# Tabulated band gap, electron affinity and ionisation energy for sheets that contain sulfur

The band gap, electron affinity and ionisation energy of 16 sheets that contain sulfur were calculated with PBE by means of CP2K 2026.2. The values are reported in the table below. Relaxation of the crystal structures had been carried out with PBE+D3(BJ) before the present calculations were made.

\begin{tabular}{lrrrr}
\hline
crystal & form & band gap (eV) & electron affinity (eV) & ionisation energy (eV) \\
\hline
Hf2TiSnS8 & single layer & 0.67 & 5.9 & 6.6 \\
Sb2S3 & 3 layers & 1.19 & 4.4 & 5.5 \\
PtSnS4 & 3 layers & 0.97 & 5.2 & 6.1 \\
MoS2 & 3 layers & 1.03 & 4.3 & 5.3 \\
PtS2 & 4 layers & 0.45 & 4.8 & 5.3 \\
ZrHf3Se7S & 2 layers & 0.44 & 5.2 & 5.7 \\
ZrHf3Se4S4 & 2 layers & 0.57 & 5.2 & 5.8 \\
WS3 & single layer & 1.14 & 4.7 & 5.8 \\
TaWS4 & single layer & 0.00 & 5.6 & 5.7 \\
WS2 & 4 layers & 1.08 & 3.9 & 5.0 \\
ZrHfS4 & 2 layers & 1.06 & 5.4 & 6.4 \\
Re3S4Cl & single layer & 1.57 & 5.1 & 6.7 \\
HfS2 & 3 layers & 1.23 & 5.3 & 6.5 \\
HfSn2S6 & 2 layers & 0.95 & 5.9 & 6.8 \\
NbS2Cl2 & 2 layers & 1.49 & 4.0 & 5.5 \\
NbMoS4 & single layer & 0.00 & 5.9 & 6.0 \\
\hline
\end{tabular}

The 3 crystals that contain tin have a mean electron affinity of 5.7 eV, while the mean for the remaining crystals is 4.9 eV. The ionisation energy tends to be higher where the electron affinity is larger. An exception is provided by TaWS4 and Re3S4Cl. The electron affinity is larger for TaWS4, at 5.6 eV compared with 5.1 eV, yet the ionisation energy of TaWS4 is lower, at 5.7 eV compared with 6.7 eV.